**Table of minimum optical phonon frequency, density and volume per atom for crystals that contain palladium**

For 14 crystals that contain palladium, minimum optical phonon frequency, density and volume per atom were computed using EAM in LAMMPS, and the results are collected below.

```
crystal        structure  min. optical phonon at Γ (cm⁻¹)  density (g/cm³)  volume per atom (Å³)
Fe2Ni3PdPt2         Pmm2                            92.90             13.2                 12.34
Co3Pd         Cu3Au type                           163.44              9.6                 12.27
Fe2Co3Pd3           Pmmm                           113.16              9.8                 12.82
CoPd5               C2/m                            89.61             11.5                 14.21
Al2Cu2Au3Pd2        P3m1                            31.36             11.7                 15.59
Fe3NiPdPt           P3m1                           118.13             12.1                 12.11
Fe3CoAuPd           Amm2                           104.53             11.3                 13.01
Co2NiPdPt2          C2/m                            81.60             14.5                 12.86
FeNiPd2             P2/m                            76.07             10.3                 13.25
Fe2PdPt             C2/m                            95.02             13.3                 12.86
Co3Pd2              C2/m                           134.87             10.1                 12.82
FeAuPd6           P4/mmm                            86.84             12.6                 14.64
AuPd3         Cu3Au type                           111.06             14.0                 15.27
Co3Pd4              C2/m                            90.86             10.7                 13.39
```

Of all entries, Co3Pd has the highest minimum optical phonon frequency (163.44 cm⁻¹) and Al2Cu2Au3Pd2 the lowest (31.36 cm⁻¹). Sorting by volume per atom puts the crystals roughly, but not strictly, in order of falling minimum optical phonon frequency.

AuPd3 and Co2NiPdPt2 go against this: AuPd3 has the larger volume per atom (15.27 Å³ against 12.86 Å³), yet its minimum optical phonon frequency is higher, 111.06 cm⁻¹ against 81.60 cm⁻¹. Fe2Ni3PdPt2 and Co3Pd have nearly the same volume per atom (12.34 Å³ and 12.27 Å³) but clearly different minimum optical phonon frequencies: 92.90 cm⁻¹ and 163.44 cm⁻¹.